**Computed lattice parameter b and minimum optical phonon frequency across crystals of space group Pmn2_1 that contain hydrogen**

The table lists the lattice parameter b and minimum optical phonon frequency of 8 crystals of space group Pmn2_1 that contain hydrogen, calculated with PBEsol in the unnamed code.

```
crystal	b (Å)	min. optical phonon at Γ (cm⁻¹)
YHO2	4.7922	113.61
CaPbH4	5.7966	24.15
AlHO2	4.1983	275.45
BaCaH4	6.3346	65.16
GaHO2	4.3111	151.11
LuHO2	4.7262	82.56
InHO2	4.5646	100.76
SrCaH4	6.0369	93.34
```

A higher minimum optical phonon frequency generally goes with a smaller lattice parameter b, although not in every case. YHO2 and LuHO2 run against this tendency. YHO2 has the higher minimum optical phonon frequency of the two (113.61 cm⁻¹ against 82.56 cm⁻¹), yet its lattice parameter b is larger (4.7922 Å against 4.7262 Å).

The lattice parameter b increases steadily along the series AlHO2 4.1983 Å, GaHO2 4.3111 Å, InHO2 4.5646 Å, in which a single element moves down its group. Separating the 3 crystals that contain calcium from the rest gives mean lattice parameter b values of 6.0560 Å and 4.5185 Å, respectively. BaCaH4 shows the largest lattice parameter b, 6.3346 Å. At the other end, AlHO2 has the smallest lattice parameter b, 4.1983 Å.